Below you'll find 8 crystals of three elements with their volume per atom and formation energy. These are calculated values. The method was PET-OMAD-S, run in UPET 0.3.1. The mean atomic mass is simply taken from the composition.

| crystal | volume per atom (Å³) | mean atomic mass (u) | formation energy (eV/atom) |
|---|---|---|---|
| ZnCd5Te6 (P31m) | 33.13 | 116.09 | -0.3796 |
| Ga4PN3 (P3m1) | 13.23 | 43.99 | -0.3845 |
| MgHfAs2 (R-3m) | 20.12 | 88.16 | -0.7956 |
| La4PN3 (Pm-3m) | 20.77 | 78.58 | -1.0474 |
| Hf3SnS8 (I-42m) | 20.06 | 75.89 | -1.1578 |
| Si3GeC2 (Cmc2_1) | 13.12 | 30.15 | 0.0890 |
| TiTaC2 (R3m) | 13.38 | 63.21 | -0.1419 |
| CuSn2Pb2 (Ccc2) | 25.08 | 143.07 | 0.0515 |

Si3GeC2 has the highest formation energy in the table, at 0.0890 eV/atom. Hf3SnS8 has the lowest, at -1.1578 eV/atom. Knowing the formation energy of a crystal here tells you little about its volume per atom. Similar formation energy doesn't mean similar volume per atom here. ZnCd5Te6 and Ga4PN3 have -0.3796 eV/atom and -0.3845 eV/atom for the first, and 33.13 Å³ and 13.23 Å³ for the second.